We consider here 13 sheets that contain titanium, whose density of states near the Fermi level and work function were computed with LDA in GPAW and are listed in the table that follows. Before these calculations, the structures were relaxed using PBE+D3(BJ).

```
crystal                        form  DOS within 0.2 eV of the Fermi level (states/eV per atom)  work function (eV)
TiSnSe2S2              single layer                                                       0.18                 6.1
TiSn2Se2S4             single layer                                                       0.19                 6.0
ZrTiSnSe6                  2 layers                                                       0.19                 5.8
TiSnSe4                    2 layers                                                       0.24                 5.9
TiSeS                  single layer                                                       0.27                 5.7
TiSe2       turned 180°, Se over Se                                                       0.29                 5.6
ZrTi2SnTe8                 2 layers                                                       0.43                 5.2
TiWSe2S2                   2 layers                                                       0.45                 6.0
TiTe2                      3 layers                                                       0.47                 5.0
ZrTiBr2                    3 layers                                                       0.60                 4.3
TiVTe4                 single layer                                                       0.65                 4.9
TiCl3                      2 layers                                                       0.67                 5.3
TiBr3                      2 layers                                                       0.74                 5.0
```

On the whole, crystals with a larger work function have a lower density of states near the Fermi level, though the tendency is not without exceptions. Compare TiWSe2S2 with TiSeS: the work function is larger for TiWSe2S2 (6.0 eV, against 5.7 eV), whereas the density of states near the Fermi level is higher (0.45 states/eV per atom, against 0.27 states/eV per atom).